### Calculated density, volume per atom and maximum zone-centre phonon frequency without LO shift: crystals of space group P3m1

For 7 crystals of space group P3m1, we calculated the density, volume per atom and maximum zone-centre phonon frequency without LO shift with SevenNet-0, using SevenNet. The results are collected in the table. The column with the mean atomic mass was not calculated in the simulations but taken from the formula of each crystal.

```
crystal,mean atomic mass (u),density (g/cm³),volume per atom (Å³),"max. phonon at Γ, no LO shift (cm⁻¹)"
KLiSO,24,1.80,21.717,813.61
Al2GaBAs4,54,4.29,20.995,538.75
MgCd2SnO4,54,5.48,16.364,502.91
TiNb2Co8W,74,9.86,12.471,341.37
MgZnCu2O4,35,4.87,11.965,512.30
TaVN2,65,9.37,11.513,507.75
MnFe2Ni,56,8.74,10.706,403.29
```

Of all crystals in the table, KLiSO has the largest volume per atom (21.717 Å³), and MnFe2Ni has the smallest volume per atom (10.706 Å³). Crystals with a larger volume per atom tend to have a lower density. Not every pair fits. Take TiNb2Co8W (volume per atom 12.471 Å³, density 9.86 g/cm³) and MnFe2Ni (volume per atom 10.706 Å³, density 8.74 g/cm³): TiNb2Co8W has the larger volume per atom, yet its density is higher. Because density equals the mean atomic mass divided by the volume per atom, TiNb2Co8W can be denser than MnFe2Ni despite its larger volume per atom. Its mean atomic mass is 74 u, against 56 u for MnFe2Ni.